Calculated mean nearest-neighbour distance and minimum direct gap for crystals of three elements

This covers 10 crystals of three elements. For each one the table gives mean nearest-neighbour distance and minimum direct gap, calculated with PBE+U in the unnamed code.

```
crystal         structure  mean nearest-neighbour distance (Å)  minimum direct gap (eV)
SiGeO4              F-43m                               1.6354                      4.0
TiSi2O6              C222                               1.6499                      4.3
PbTiO3   cubic perovskite                               2.1514                      2.0
YScO3    cubic perovskite                               2.1715                      2.4
Ce3ZrO8              C2/c                               2.1924                      2.2
HfPbO3   cubic perovskite                               2.2555                      2.5
PbZrO3   cubic perovskite                               2.2666                      2.4
SrCeO3               P3m1                               2.3077                      2.2
GaCuSe2             I-42d                               2.4590                      0.7
LuNiSb       half-Heusler                               2.7170                      1.2
```

There is a rough inverse trend. A larger minimum direct gap mostly comes with a smaller mean nearest-neighbour distance. PbTiO3 and PbZrO3 are a counterexample. With 2.4 eV against 2.0 eV, PbZrO3 has the larger minimum direct gap. But its mean nearest-neighbour distance is larger: 2.2666 Å, against 2.1514 Å for PbTiO3. The mean nearest-neighbour distance ranges from 1.6354 Å for SiGeO4 to 2.7170 Å for LuNiSb.